Results on density, minimum optical phonon frequency and Debye temperature for crystals of space group Pmmm

The table below lists the density, minimum optical phonon frequency and Debye temperature of 8 crystals of space group Pmmm, as calculated with MACE-MPA-0 in MACE. Unlike the other columns, the mean atomic mass was not calculated but derived from the formula.

| crystal | density (g/cm³) | min. optical phonon at Γ (cm⁻¹) | elastic Debye temperature (K) | mean atomic mass (u) |
|---|---|---|---|---|
| SiGe2SnO8 | 5.788 | 112 | 706 | 35 |
| FeNi2 | 8.512 | 97 | 480 | 58 |
| MnFePd2 | 9.243 | 108 | 359 | 81 |
| Fe2CoNi | 8.293 | 110 | 366 | 57 |
| Fe2CoNi3Pt2 | 12.161 | 97 | 410 | 92 |
| Ca3SnSe4 | 4.242 | 44 | 282 | 69 |
| Ta3Nb5 | 11.418 | 63 | 176 | 126 |
| Ta2CuAu | 15.898 | 78 | 256 | 156 |

Among all entries, the Debye temperature is highest for SiGe2SnO8, with 706 K, and lowest for Ta3Nb5, with 176 K. The table shows a tendency for the Debye temperature to decrease as the mean atomic mass increases, though not without exceptions. One departure from the trend concerns Fe2CoNi3Pt2 and Ca3SnSe4. With a mean atomic mass of 92 u, Fe2CoNi3Pt2 lies above Ca3SnSe4 at 69 u, but its Debye temperature, 410 K, is higher than that of Ca3SnSe4, 282 K.